## Maximum atomic spin moment and maximum gap near the Fermi level for a set of point defects in crystals that contain oxygen

The table below lists the maximum atomic spin moment and maximum gap near the Fermi level of 12 point defects in crystals that contain oxygen, as calculated with LDA in VASP. These calculations start from structures that had already been relaxed with r2SCAN.

| crystal | crystal structure | defect | max. spin moment of an atom (μB) | max. gap near the Fermi level (eV) |
|---|---|---|---|---|
| Ga4CdO7 | C2/c | Hg-doped, cell of 24 atoms | 0.329 | 1.42 |
| PbSb2S3O3 | Cm | Sb vacancy, cell of 26 atoms | 0.248 | 0.66 |
| MgMnO3 | R-3 | Zn-doped, cell of 40 atoms | 2.573 | 1.48 |
| Ac2BrClO2 | P4mm | S-doped, cell of 24 atoms | 0.398 | 3.42 |
| Cs3NbO8 | I-42m | Cs vacancy (12-fold site), cell of 47 atoms | 0.090 | 2.65 |
| MgSiO3 | C2/c | Sb-doped, cell of 60 atoms | 0.216 | 2.59 |
| Na2MoO4 | spinel | Ta-doped, cell of 56 atoms | 0.172 | 4.23 |
| YNbO4 | P2/c | Mo-doped, cell of 24 atoms | 0.727 | 2.54 |
| LaNbO4 | I4_1/a | Re-doped, cell of 48 atoms | 1.309 | 2.67 |
| CdCO3 | R-3c | 12.5% B | 0.160 | 2.52 |
| ZnSiO3 | R-3 | Au-doped, cell of 40 atoms | 0.503 | 1.89 |
| TiO2 | P4_2/mnm | Ti vacancy, cell of 23 atoms | 0.801 | 1.57 |

The maximum atomic spin moment is largest for Zn-doped MgMnO3, at 2.573 μB, and smallest for the Cs vacancy in Cs3NbO8, at 0.090 μB. The table offers no clear connection between the maximum gap near the Fermi level of a crystal and its maximum atomic spin moment. For the Cs vacancy in Cs3NbO8 and Re-doped LaNbO4 the maximum gap near the Fermi level is practically the same (2.65 eV and 2.67 eV), whereas the maximum atomic spin moment is not (0.090 μB and 1.309 μB).